For 15 crystals that contain bismuth I calculated the densities of states near the Fermi level with PBE, running the calculations in Quantum ESPRESSO. The table lists the results. The geometries were relaxed with PBEsol in a separate step before I ran these calculations. Unlike the other columns, the mean atomic mass needs no calculation beyond the formula.

| crystal | structure | DOS within 0.2 eV of the Fermi level (states/eV per atom) | mean atomic mass (u) |
|---|---|---|---|
| ZrCu2Bi2 | P-3m1 | 0.42 | 127.26 |
| NiBi | rock salt | 0.64 | 133.84 |
| Li2NbBiSe6 | R-3 | 0.64 | 78.96 |
| CrCoBi2O6 | P4mm | 0.28 | 62.49 |
| AlIn3BiAs3 | R3m | 0.10 | 100.65 |
| Li3Sn2Bi2 | C2/m | 0.39 | 96.60 |
| BiFeO3 | cubic perovskite | 0.52 | 62.56 |
| CaBi2 | Cmcm | 0.40 | 152.68 |
| Ba2NbBiO6 | P4/mmm | 0.12 | 67.25 |
| KRu2BiO6 | P4/mmm | 0.51 | 54.62 |
| InAu2Bi | P-6m2 | 0.35 | 179.44 |
| AgBi | rock salt | 0.49 | 158.43 |
| Mg2CdBi2 | P-3m1 | 0.28 | 115.80 |
| RuBiO3 | R3c | 0.62 | 71.61 |
| GaBiN2 | R-3m | 0.07 | 76.68 |

I could not find a clear link between the density of states near the Fermi level and the mean atomic mass in these data.